Calculated work function, density of states near the Fermi level and mean nearest-neighbour distance for films with (100) faces

For 14 films with (100) faces, work function, density of states near the Fermi level and mean nearest-neighbour distance were calculated with LDA in SIESTA 5.4.2, and the table gives the results.

```
crystal,crystal structure,film,work function (eV),DOS within 0.2 eV of the Fermi level (states/eV per atom),mean nearest-neighbour distance (Å)
IrO2(100),–,"9 Å, O at the surface",6.5,0.66,1.935
IrRuO4(100),P-42_1m,6.7 Å,5.8,0.78,1.915
NbNi3(100),Pmmn,8.4 Å,4.6,0.70,2.464
NiGe(100),–,"8 Å, Ge at the surface",4.6,0.61,2.335
TiNiGe2(100),Pmn2_1,7.7 Å,4.4,0.60,2.435
InNiAg(100),I4mm,9.4 Å,4.4,0.55,2.526
InSb(100),I-4m2,14.5 Å,4.4,0.47,2.963
Al4CuRu(100),I422,9.0 Å,4.3,0.58,2.490
Ta7V2B6(100),–,"9 Å, V at the surface",4.2,0.65,2.134
Li5Al9Pb6(100),–,"10 Å, Pb at the surface",3.9,0.40,2.753
LiAl3(100),–,"10 Å, Al at the surface",3.9,0.39,2.784
Li5Mg6Al9(100),–,"10 Å, Mg at the surface",3.4,0.41,2.785
Zr3Si2(100),–,"11 Å, Si at the surface",3.3,0.99,2.605
Y3Au2(100),P4/mbm,12.1 Å,3.2,1.07,2.883
```

A larger work function tends to go with a smaller mean nearest-neighbour distance, with some exceptions. InSb(100) and Zr3Si2(100) go against this tendency. The work function of InSb(100) is 4.4 eV and that of Zr3Si2(100) is 3.3 eV, but the mean nearest-neighbour distance of InSb(100), 2.963 Å, is larger than that of Zr3Si2(100), 2.605 Å. InSb(100) has the largest mean nearest-neighbour distance in the table, 2.963 Å. The smallest belongs to IrRuO4(100), with 1.915 Å.